Results for crystals that contain oxygen: mean nearest-neighbour distance and band gap

This table lists the mean nearest-neighbour distance and band gap of 9 crystals that contain oxygen, calculated with PBEsol in VASP.

```
crystal,structure,mean nearest-neighbour distance (Å),band gap (eV)
ScTaNbAlO8,P2,1.9205,3.27
Y2O3,Pccn,2.1959,3.09
SrTiO3,P4/mbm,2.1074,1.81
In2Pb2O5,Ima2,2.1661,1.14
In4CO4,Cmc2_1,2.0853,1.10
In2Cd3O6,R3m,2.1646,0.00
CrReW2O12,Imm2,1.7852,0.00
RhIrO4,Cmmm,1.9482,0.00
CdNiO2,R-3m,2.1587,0.00
```

There is no clear connection between the mean nearest-neighbour distance and the band gap for these crystals. The largest mean nearest-neighbour distance in the table belongs to Y2O3, at 2.1959 Å, and the smallest mean nearest-neighbour distance belongs to CrReW2O12, at 1.7852 Å.